# A data brief on single layers: band gap and mean nearest-neighbour distance

Listed here are 16 single layers together with their band gap and mean nearest-neighbour distance. The values come from PBEsol+D3(BJ) calculations run in SIESTA.

\begin{tabular}{lrr}
\hline
crystal & band gap (eV) & mean nearest-neighbour distance (Å) \\
\hline
BN & 4.52 & 1.4549 \\
BSb & 0.40 & 2.1499 \\
Zn2PCl & 0.39 & 2.3247 \\
Zn2PI & 1.46 & 2.3944 \\
Zn3SiPb2Cl18 & 1.30 & 2.3946 \\
GaInS2 & 2.31 & 2.4365 \\
Cd3SiPb2Cl18 & 1.27 & 2.4827 \\
Hg3SiPb2Cl18 & 1.12 & 2.4887 \\
ZnCdCl4 & 4.41 & 2.5078 \\
GaInSe2 & 1.80 & 2.5579 \\
GaInTe2 & 1.45 & 2.6765 \\
Bi2SeS2 & 1.10 & 2.8215 \\
BiSbSe3 & 0.80 & 2.8609 \\
Bi2TeSeS & 1.13 & 2.8832 \\
Bi6Te5Se3S & 1.11 & 2.9830 \\
Bi2Te2Se & 1.20 & 3.0034 \\
\hline
\end{tabular}

Of all entries, BN shows the smallest mean nearest-neighbour distance, 1.4549 Å, while Bi2Te2Se shows the largest, 3.0034 Å. No clear trend links the band gap to the mean nearest-neighbour distance in the data shown.